# Computed lattice parameter c and transverse speed of sound for crystals of space group R-3m that contain boron

Using PBEsol in GPAW 26.7.0, we calculated the lattice parameter c and transverse speed of sound of 9 crystals of space group R-3m that contain boron, and the results are listed below. The column for mean atomic mass is taken from the formula of each crystal, not from the calculations.

```
crystal,c (Å),mean atomic mass (u),transverse speed of sound (km/s)
ScTi2B6,9.8507,23,7.668
TaW2B6,9.8557,68,3.462
Ta2WB6,9.9259,68,3.841
Sc2TiB6,10.1467,23,7.514
MgHf2B6,10.4298,50,4.993
Mg2HfB6,10.4374,32,5.260
LuHf2B6,10.5280,66,4.673
Lu2HfB6,10.7215,66,4.488
Y2HfB6,11.0545,47,5.236
```

On the whole, mean atomic mass and transverse speed of sound pull in opposite directions here: where the mean atomic mass is higher, the transverse speed of sound is usually lower. The table spans transverse speed of sound values from 3.462 km/s for TaW2B6 up to 7.668 km/s for ScTi2B6.